**Calculated lattice parameter a and band gap of crystals of space group Pm-3m that contain oxygen**

We calculated the lattice parameter a and band gap of 12 crystals of space group Pm-3m that contain oxygen. The method was r2SCAN, and the program was VASP 6.6.1. The results are in the table. We did not calculate the mean atomic mass. We read it off the chemical formula.

\begin{tabular}{lrrr}
\hline
crystal & mean atomic mass (u) & a (Å) & band gap (eV) \\
\hline
MgCu3O4 & 34.9 & 4.19 & 0.000 \\
MgZn3O4 & 35.6 & 4.26 & 1.841 \\
Zn3SnO & 66.2 & 4.28 & 0.000 \\
SbO & 68.9 & 4.62 & 0.000 \\
MgCd3O4 & 53.2 & 4.64 & 0.441 \\
CaCd3O4 & 55.2 & 4.74 & 0.386 \\
SrCd3O4 & 61.1 & 4.84 & 0.200 \\
Hf3NbO8 & 63.0 & 5.02 & 0.000 \\
SnPb3O & 151.3 & 5.05 & 0.000 \\
SrPb3O4 & 96.7 & 5.20 & 0.000 \\
Ba3GaO & 99.5 & 5.43 & 0.000 \\
Ba3ZnO & 98.7 & 5.46 & 0.000 \\
\hline
\end{tabular}

We saw a tendency in the table. Where the mean atomic mass was higher, the lattice parameter a was mostly larger too. Zn3SnO went against this. Its mean atomic mass was higher than that of CaCd3O4 (66.2 u against 55.2 u). Yet its lattice parameter a was smaller: 4.28 Å against 4.74 Å. Likewise, SbO did not follow the pattern when set against SrCd3O4. Its mean atomic mass was higher: 68.9 u compared with 61.1 u. Its lattice parameter a was nevertheless smaller: 4.62 Å compared with 4.84 Å. The lattice parameter a ranged from 4.19 Å for MgCu3O4 to 5.46 Å for Ba3ZnO. Consider MgCd3O4 4.64 Å, CaCd3O4 4.74 Å, SrCd3O4 4.84 Å. Only one element changed, moving down a group. The lattice parameter a increased every time. Among the crystals that contain magnesium, 3 in all, the lattice parameter a averaged 4.36 Å. The remaining crystals averaged 4.96 Å.